This table gives minimum direct gaps for 14 crystals that contain sulfur. They were computed in VASP at the PBE+rVV10L level. All calculations use crystal structures relaxed previously with PBEsol. The mean atomic mass is not a calculated result but follows from the formula.

| crystal | structure | minimum direct gap (eV) | mean atomic mass (u) |
|---|---|---|---|
| Pb2SeS | R-3m | 0.2 | 131 |
| CdPbSeS | R3m | 1.6 | 108 |
| Zn2TeS | P3m1 | 0.3 | 73 |
| ZnCdSeS | R3m | 0.6 | 72 |
| ZnAg2SnS4 | I-42m | 0.2 | 66 |
| ZnAg2SnS4 | I-4 | 0.4 | 66 |
| ZnAg2SnS4 | Pmn2_1 | 0.3 | 66 |
| CdS2 | Pa-3 | 1.4 | 59 |
| BeCdSeS | R3m | 1.1 | 58 |
| ZrSnS4 | I-4 | 1.6 | 56 |
| Ti2GaTlS6 | Pmm2 | 0.4 | 56 |
| Mg4TeSe2S | Pm | 2.0 | 52 |
| ZnS | P6_3mc | 2.2 | 49 |
| Al2GaInS5O | P1 | 1.6 | 41 |

The mean atomic mass and the minimum direct gap tend to move in opposite directions: a higher mean atomic mass usually goes with a smaller minimum direct gap. Compare CdPbSeS and Ti2GaTlS6: the mean atomic mass is 108 u for CdPbSeS and 56 u for Ti2GaTlS6, while the minimum direct gap is 1.6 eV and 0.4 eV. So the crystal with the higher mean atomic mass here has the larger minimum direct gap.